The formation energy, density and volume per atom shown here for 9 crystals of space group Pm were obtained by calculation, with r2SCAN as the method and VASP as the program. The column for mean atomic mass is determined by the formula alone, not by the calculations. Calculations of this kind do not show whether all of these crystals can be made, and some of them exist only on paper.

\begin{tabular}{lrrrr}
\hline
crystal & mean atomic mass (u) & formation energy (eV/atom) & density (g/cm³) & volume per atom (Å³) \\
\hline
Pt2Te2SeS & 126.1 & -0.41 & 9.165 & 22.84 \\
FeCoNi2 & 58.0 & -0.05 & 8.803 & 10.95 \\
WPbO5 & 67.3 & -1.58 & 8.073 & 13.84 \\
NiCuAg4Sn2 & 98.9 & 0.08 & 9.610 & 17.09 \\
Pt3WSi4 & 110.2 & -0.51 & 12.158 & 15.05 \\
Mo2SiGe3 & 73.0 & -0.21 & 7.917 & 15.31 \\
ZrSiC2 & 35.8 & -0.25 & 4.712 & 12.63 \\
Cd2GeSnAsP3 & 73.0 & -0.08 & 4.847 & 25.01 \\
Co3NiSi2 & 48.6 & -0.40 & 7.694 & 10.49 \\
\hline
\end{tabular}

No crystal in the table exceeds Cd2GeSnAsP3 in volume per atom, which reaches 25.01 Å³ there, and none falls below Co3NiSi2, at 10.49 Å³. If we compare the mean atomic mass with the volume per atom, we find that the two rise together for the most part. Pt3WSi4 does not fit this tendency: its mean atomic mass is higher than that of Cd2GeSnAsP3 (110.2 u against 73.0 u), yet its volume per atom is smaller (15.05 Å³ against 25.01 Å³). If we separate out the 3 crystals that contain nickel, their mean volume per atom is 12.84 Å³, against 17.45 Å³ for the rest.